### Calculated values: minimum optical phonon frequency, maximum zone-centre phonon frequency without LO shift and lattice parameter a of crystals of space group P-43m that contain tellurium

We calculated the minimum optical phonon frequency, maximum zone-centre phonon frequency without LO shift and lattice parameter a of 6 crystals of space group P-43m that contain tellurium with r2SCAN in GPAW. The table collects the results. Mean atomic masses are obtained from the formulas alone and are not results of the calculations.

```
crystal   min. optical phonon at Γ (cm⁻¹)  mean atomic mass (u)  max. phonon at Γ, no LO shift (cm⁻¹)  a (Å)
Hg3PbTe4                             10.3                   165                                 117.4   6.76
Hg4TeSe3                             15.9                   146                                 157.9   6.30
MgHg3Te4                             18.7                   142                                 243.5   6.55
ZnHg3Te4                             20.3                   147                                 159.7   6.45
TaCu3Te4                             66.5                   110                                 224.1   5.96
Zn4TeSe3                             67.9                    78                                 200.5   5.77
```

As a tendency, a lower minimum optical phonon frequency is found together with a larger lattice parameter a. Against this tendency, MgHg3Te4 has a larger lattice parameter a than Hg4TeSe3 (6.55 Å and 6.30 Å) and still a higher minimum optical phonon frequency (18.7 cm⁻¹ and 15.9 cm⁻¹). Among these crystals, Hg3PbTe4 has the largest lattice parameter a, at 6.76 Å, and Zn4TeSe3 the smallest lattice parameter a, at 5.77 Å.